Calculated maximum gap near the Fermi level, outward shift of the neighbours and maximum shift of a host atom for carbon vacancies

The table lists maximum gap near the Fermi level, outward shift of the neighbours and maximum shift of a host atom for 9 carbon vacancies. All values were calculated with GFN1-xTB in tblite 0.8.0.

```
crystal,crystal structure,defect,max. gap near the Fermi level (eV),mean outward shift of neighbours (Å),max. shift of a host atom (Å)
Si4SnC5,Cm,"C vacancy (site 3 of 5), cell of 29 atoms",0.6,-0.24,0.3
Si5SnC6,Cm,"C vacancy (site 5 of 6), cell of 23 atoms",0.4,-0.11,0.3
Si7SnC8,Cm,"C vacancy (site 8 of 8), cell of 31 atoms",0.3,-0.08,0.6
GeC7,P-43m,"C vacancy (next to 3 C and 1 Ge), cell of 31 atoms",2.4,-0.08,0.8
Si2GeC3,P3m1,"C vacancy (next to 3 Ge and 1 Si), cell of 23 atoms",0.4,-0.05,0.1
Si4PbC5,R3m,"C vacancy (site 2 of 5), cell of 29 atoms",0.3,-0.04,0.4
ZrSi5C6,R3,"C vacancy (site 4 of 4), cell of 23 atoms",0.7,0.01,0.2
SiC4,R3m,"C vacancy (site 4 of 8), cell of 39 atoms",0.5,0.15,0.2
Si3Ge2C5,R3m,"C vacancy (site 2 of 5), cell of 39 atoms",0.8,0.25,0.4
```

- 0.25 Å for the C vacancy in Si3Ge2C5 is the largest outward shift of the neighbours listed. The smallest is -0.24 Å, for the C vacancy in Si4SnC5.
- Here the maximum gap near the Fermi level varies without a clear connection to the outward shift of the neighbours.
- Of the crystals listed, 3 contain tin. For them the outward shift of the neighbours averages -0.14 Å. The remaining crystals average 0.04 Å.